## Crystals of space group Cm that contain lead: Young's modulus and bulk modulus

MACE calculations with MACE-MPA-0 give the Young's modulus and bulk modulus listed here for 16 crystals of space group Cm that contain lead. The mean atomic mass is not a calculated result. It follows from the formula.

```
crystal	Young's modulus (GPa)	mean atomic mass (u)	bulk modulus (GPa)
GeSnPb3	21	163	30.0
Sr2Pb2As3Cl3	24	92	22.6
Mg3PbTe2Se2	29	87	29.7
SiPb2C	32	114	31.8
CdPb3Te2Se2	41	143	38.8
Si5GePb2	43	78	49.9
Ge3Pb	44	106	48.8
Si5Sn2Pb	52	73	55.2
Si2Ge2SnPb	54	88	52.0
Si2Ge3Pb	63	80	54.3
Si8GePb3	63	77	61.0
Si8GeSnPb2	71	69	65.1
Si8GeSn2Pb	77	62	68.1
SrZr2PbO6	133	57	125.4
ZrHfSnPb3O9	144	77	122.0
Si4GeSn2PbO16	280	37	193.2
```

The Young's modulus and the bulk modulus tend to rise together: a higher Young's modulus mostly comes with a higher bulk modulus. Compare Sr2Pb2As3Cl3 and GeSnPb3: the Young's modulus is higher for Sr2Pb2As3Cl3 (24 GPa, against 21 GPa), but the bulk modulus is lower (22.6 GPa, against 30.0 GPa). The highest bulk modulus belongs to Si4GeSn2PbO16 (193.2 GPa), the lowest to Sr2Pb2As3Cl3 (22.6 GPa).